For 8 crystals of space group R-3m that contain carbon, we calculated the density and volume per atom with r2SCAN in the unnamed plane-wave code, and the results are collected below. The mean atomic mass is not a calculated result. It follows directly from the chemical formula.

| crystal | mean atomic mass (u) | density (g/cm³) | volume per atom (Å³) |
|---|---|---|---|
| Be3C2 | 10.2 | 2.5 | 6.9 |
| C | 12.0 | 2.2 | 9.2 |
| SiC | 20.0 | 3.0 | 11.0 |
| K2CaC2O6 | 21.7 | 2.6 | 13.7 |
| Ti3C2 | 33.5 | 4.6 | 12.1 |
| Sc2C | 34.0 | 3.2 | 17.7 |
| Ti8C5 | 34.1 | 4.6 | 12.4 |
| Ta2C | 124.6 | 14.9 | 13.9 |

- Crystals with a higher mean atomic mass mostly show a larger volume per atom as well, with some exceptions.
- Comparing Ti3C2 and K2CaC2O6 shows an exception. The mean atomic mass is higher for Ti3C2 (33.5 u) than for K2CaC2O6 (21.7 u). The volume per atom, however, is smaller for Ti3C2 (12.1 Å³) than for K2CaC2O6 (13.7 Å³).
- In this set, Be3C2 has the smallest volume per atom, at 6.9 Å³, and Sc2C the largest volume per atom, at 17.7 Å³.
- Sc2C and Ti8C5 have almost the same mean atomic mass (34.0 u and 34.1 u), but their volume per atom differs clearly: 17.7 Å³ against 12.4 Å³.